### Computed distance to the site's neighbours and substitution energy of point defects in crystals that contain aluminium

Listed here are 11 point defects in crystals that contain aluminium with their distance to the site's neighbours and substitution energy. These are calculated values, obtained with MACE-MPA-0+D3(BJ) in MACE 0.3.16, not measurements.

| crystal | crystal structure | defect | mean distance to neighbours (Å) | substitution energy (eV) |
|---|---|---|---|---|
| MgAl2SiO6 | P-3m1 | Au-doped, cell of 40 atoms | 2.1703 | 7.84 |
| AlCuO2 | P6_3/mmc | P-doped, cell of 32 atoms | 2.1999 | 7.21 |
| Sr2NbAlO6 | Fm-3m | Ge-doped, cell of 40 atoms | 1.8967 | 4.22 |
| InAlN2 | P3m1 | Cd-doped, cell of 36 atoms | 2.2518 | 3.94 |
| AlGaIn2O6 | Cm | Cd-doped, cell of 30 atoms | 2.1748 | 1.83 |
| Al2SeS | R3m | P-doped, cell of 32 atoms | 2.3228 | 1.58 |
| Mg2Al2Se5 | P-3m1 | Zn-doped, cell of 36 atoms | 2.4716 | 0.83 |
| Al3Ga3Sb4As2 | Cm | Sn-doped, cell of 24 atoms | 2.6256 | 0.70 |
| Al2In4Sb5P | P3m1 | Te-doped, cell of 36 atoms | 2.8358 | -0.33 |
| Al2In2Sb3As | Pmm2 | Mg-doped, cell of 32 atoms | 2.6890 | -0.39 |
| Al2In3As5 | R3m | Mg-doped, cell of 40 atoms | 2.5571 | -0.50 |

As a rule, crystals with a larger distance to the site's neighbours have a lower substitution energy, though the tendency is not strict. Te-doped Al2In4Sb5P and Mg-doped Al2In3As5 show an exception. The distance to the site's neighbours is larger for Te-doped Al2In4Sb5P (2.8358 Å, against 2.5571 Å for Mg-doped Al2In3As5), yet the substitution energy of Te-doped Al2In4Sb5P is higher: -0.33 eV against -0.50 eV. The defects are neutral, and their energies are for atoms exchanged with the pure elements.